## Lattice parameter c and density of states near the Fermi level of crystals of space group P4/mbm

This section reports calculated lattice parameter c and density of states near the Fermi level for 6 crystals of space group P4/mbm. All values come from r2SCAN+SOC calculations carried out in the unnamed code.

```
crystal	c (Å)	DOS within 0.2 eV of the Fermi level (states/eV per atom)
Th3Al2	3.77	1.12
Th3Ge2	4.16	0.80
Th3Si2	4.17	0.77
Th3Pb2	4.31	0.90
Zr2TaGe2	3.78	0.40
Zr2WSi2	3.80	0.27
```

The lattice parameter c and the density of states near the Fermi level do not appear to be related in any consistent way here. Th3Al2 and Zr2TaGe2 are practically level in lattice parameter c, with 3.77 Å and 3.78 Å, yet their density of states near the Fermi level differs clearly, being 1.12 states/eV per atom for the former and 0.40 states/eV per atom for the latter. At 1.12 states/eV per atom, the density of states near the Fermi level of Th3Al2 exceeds that of every other entry, and at 0.27 states/eV per atom, the density of states near the Fermi level of Zr2WSi2 is below all the rest.